The entries in the table are the change in volume per atom and density of states near the Fermi level of 17 point defects in crystals that contain titanium, computed with PBEsol in VASP 6.6.1.

| crystal | crystal structure | defect | change in volume (%) | DOS within 0.4 eV of the Fermi level (states/eV per atom) |
|---|---|---|---|---|
| Ti3Sb | Pm-3n | 12.5% Ga | −0.98 | 1.46 |
| TiTa2Co9 | P3m1 | 3.7% Ru | 0.45 | 1.37 |
| TiMn2 | P6_3/mmc | 25% Hf | 2.72 | 1.30 |
| Ti4Sb3 | I-43d | Ga-doped, cell of 28 atoms | −1.33 | 0.87 |
| TiTaCoRu | P4mm | 12.5% Ni | −0.20 | 0.86 |
| TiAl2Co2 | I4mm | 10% Ge | 0.09 | 0.79 |
| TiNiSi | Pnma | 25% Ga | 1.72 | 0.64 |
| Ti2InN | P6_3/mmc | C-doped, cell of 32 atoms | 0.74 | 0.50 |
| LaTi2BiO6 | R32 | Cl-doped, cell of 30 atoms | 5.13 | 0.44 |
| TiAl3 | I4/mmm | Zr-doped, cell of 36 atoms | 1.28 | 0.43 |
| Ti2NbN3 | Pmmm | 8.33% C | 0.46 | 0.42 |
| TiGe2 | Fddd | 8.33% Hf | 0.92 | 0.38 |
| HfTi2N3 | P-3m1 | V-doped, cell of 24 atoms | −0.70 | 0.38 |
| Ti3Ta3Al2C4 | P3m1 | 11.1% V | −0.82 | 0.37 |
| ZrHfTiN3 | P3m1 | O-doped, cell of 24 atoms | 0.25 | 0.36 |
| Ti2CN | R-3m | F-doped, cell of 28 atoms | 1.47 | 0.33 |
| Ti4BS2N | P-3m1 | O-doped, cell of 32 atoms | 0.27 | 0.31 |

Knowing the density of states near the Fermi level of a crystal in this table tells us little about its change in volume per atom. The mean density of states near the Fermi level is 0.38 states/eV per atom for the 6 crystals that contain nitrogen and 0.81 states/eV per atom for all other crystals in the table.